# Calculated ionisation energy and electron affinity for films that contain antimony

This page collects the ionisation energy and electron affinity of 13 films that contain antimony, as calculated with LDA in Quantum ESPRESSO. For the structures, we used geometries relaxed with PBEsol.

```
crystal              crystal structure                     film  ionisation energy (eV)  electron affinity (eV)
Na3Sb(0001)                   P6_3/mmc                   14.2 Å                   3.013                   2.533
KCdSb(100)                      P4/nmm                   11.9 Å                   3.525                   3.455
Ga3SbAs2(10-10)                      –  10 Å, Sb at the surface                   4.343                   4.182
In2SbAs(110)                         –   9 Å, Sb at the surface                   4.614                   4.112
CsSbO2(001)                       C2/c                    4.7 Å                   4.658                   2.229
Al2Ga4Sb3As3(11-20)                  –   8 Å, Sb at the surface                   4.699                   4.272
CdSnSb2(11-20)                    P3m1                    9.2 Å                   4.805                   4.533
RuSbTe(001)                     P2_1/c                    6.1 Å                   4.888                   4.865
OsSbSe(100)                     P2_1/c                   11.7 Å                   4.937                   4.808
InAlSb2(11-20)                     R3m                    6.7 Å                   4.966                   4.894
IrSbTe(100)                     Pca2_1                   12.8 Å                   5.033                   4.877
AlInSbP(11-20)                     R3m                    8.4 Å                   5.148                   4.284
Al5SbAs4(11-20)                    R3m                    8.2 Å                   5.361                   4.488
```

There is a general tendency here: where the ionisation energy is higher, the electron affinity is usually larger as well. This does not hold for AlInSbP(11-20) and RuSbTe(001). The ionisation energy of AlInSbP(11-20) is higher (5.148 eV against 4.888 eV), but its electron affinity of 4.284 eV is smaller than the 4.865 eV of RuSbTe(001). In this set, CsSbO2(001) has the smallest electron affinity, at 2.229 eV, and InAlSb2(11-20) the largest electron affinity, at 4.894 eV. CsSbO2(001) and Al2Ga4Sb3As3(11-20) have almost the same ionisation energy (4.658 eV and 4.699 eV), but their electron affinity differs clearly: 2.229 eV against 4.272 eV.